Density, mean nearest-neighbour distance and density of states near the Fermi level of crystals of two elements

For 17 crystals of two elements, the table gives the density, mean nearest-neighbour distance and density of states near the Fermi level as calculated with SOGGA11 using VASP. No calculation is needed for the mean atomic mass, which the formula fixes.

| crystal | density (g/cm³) | mean nearest-neighbour distance (Å) | DOS within 0.2 eV of the Fermi level (states/eV per atom) | mean atomic mass (u) |
|---|---|---|---|---|
| TaN (rock salt) | 15.21 | 2.200 | 0.409 | 97.48 |
| Co3Pt2 (P-3m1) | 14.18 | 2.559 | 1.068 | 113.39 |
| HfN (rock salt) | 13.83 | 2.261 | 0.299 | 96.25 |
| HfN (NiAs type) | 13.80 | 2.264 | 0.252 | 96.25 |
| TaAs (rock salt) | 11.39 | 2.652 | 0.826 | 127.94 |
| TaMo7 (P4/mmm) | 11.16 | 2.734 | 0.538 | 106.57 |
| TaP (rock salt) | 10.53 | 2.557 | 0.728 | 105.96 |
| VMo7 (P4/mmm) | 9.78 | 2.709 | 0.597 | 90.32 |
| Ga2Mo3 (P4/mbm) | 9.16 | 2.553 | 0.765 | 85.46 |
| Hf3As4 (C2/m) | 8.62 | 2.680 | 0.183 | 119.31 |
| Mo3P2 (P4/mbm) | 8.10 | 2.490 | 0.790 | 69.96 |
| AlAg2 (I4/mmm) | 7.75 | 2.777 | 0.243 | 80.91 |
| Al2Mo3 (P4/mbm) | 7.42 | 2.541 | 0.822 | 68.36 |
| Hf3P4 (C2/m) | 7.42 | 2.598 | 0.171 | 94.20 |
| GeSe2 (rutile) | 5.31 | 2.508 | 0.398 | 76.86 |
| Ti2N (I4_1/amd) | 4.71 | 2.055 | 0.432 | 36.58 |
| Si2C (I4_1/amd) | 2.94 | 1.915 | 0.255 | 22.73 |

Crystals with a higher density tend to have a higher mean atomic mass, though not in every case. Compared with Hf3As4, HfN (rock salt) has the higher density (13.83 g/cm³ against 8.62 g/cm³) and still the lower mean atomic mass (96.25 u against 119.31 u). The heavier atoms of Hf3As4 would raise its density, but they take up more room: 23.0 Å³ per atom against 11.6 Å³ for HfN (rock salt). As density is mean atomic mass over volume per atom, this makes Hf3As4 less dense than HfN (rock salt). TaN has the highest density in the table (15.21 g/cm³). The lowest belongs to Si2C (2.94 g/cm³). With one element replaced by the next in its group, the density goes up at some steps and down at others: TaN 15.21 g/cm³, TaP 10.53 g/cm³, TaAs 11.39 g/cm³. For the 4 crystals that contain tantalum, the mean density comes to 12.07 g/cm³. For the others it comes to 8.69 g/cm³.